Calculated maximum atomic spin moment and gap between filled and empty levels for a set of magnesium vacancies

We report the maximum atomic spin moment and gap between filled and empty levels of 10 magnesium vacancies. All values were obtained from HSE06 calculations performed with VASP 6.6.1. The crystal structures were relaxed beforehand with PBEsol.

| crystal | crystal structure | defect | max. spin moment of an atom (μB) | gap between filled and empty levels (eV) |
|---|---|---|---|---|
| MgZnO2 | R-3m | Mg vacancy, cell of 27 atoms | 0.196 | 0.0 |
| Mg6Te2SeS3 | Pmm2 | Mg vacancy (site 2 of 6), cell of 23 atoms | 0.236 | 0.0 |
| CaMgC2O6 | R-3 | Mg vacancy, cell of 39 atoms | 0.175 | 0.1 |
| MgCdTe2 | P3m1 | Mg vacancy, cell of 35 atoms | 0.189 | 0.1 |
| Mg2Zn3O5 | R3m | Mg vacancy (site 1 of 2), cell of 29 atoms | 0.505 | 0.2 |
| MgZnSe2 | P3m1 | Mg vacancy, cell of 35 atoms | 0.299 | 0.2 |
| Mg2SiO4 | Imma | Mg vacancy (site 2 of 3), cell of 27 atoms | 0.711 | 0.4 |
| MgZn3O4 | Amm2 | Mg vacancy, cell of 31 atoms | 0.394 | 0.4 |
| Mg6ZnO7 | C2/m | Mg vacancy (site 3 of 3), cell of 41 atoms | 0.395 | 0.8 |
| MgSc2O4 | spinel | Mg vacancy, cell of 27 atoms | 0.414 | 1.5 |

The maximum atomic spin moment ranges from 0.175 μB for the Mg vacancy in CaMgC2O6 to 0.711 μB for the Mg vacancy in Mg2SiO4. A larger gap between filled and empty levels is, for the most part, accompanied by a larger maximum atomic spin moment. A counterexample is given by the Mg vacancy in CaMgC2O6 and the Mg vacancy in MgZnO2. With a gap between filled and empty levels of 0.1 eV, the Mg vacancy in CaMgC2O6 exceeds the Mg vacancy in MgZnO2 (0.0 eV) in this respect, but its maximum atomic spin moment, 0.175 μB, is smaller than the 0.196 μB found for the Mg vacancy in MgZnO2. Crystals that contain oxygen, 7 in number, show a mean maximum atomic spin moment of 0.399 μB, whereas the others show a mean of 0.241 μB.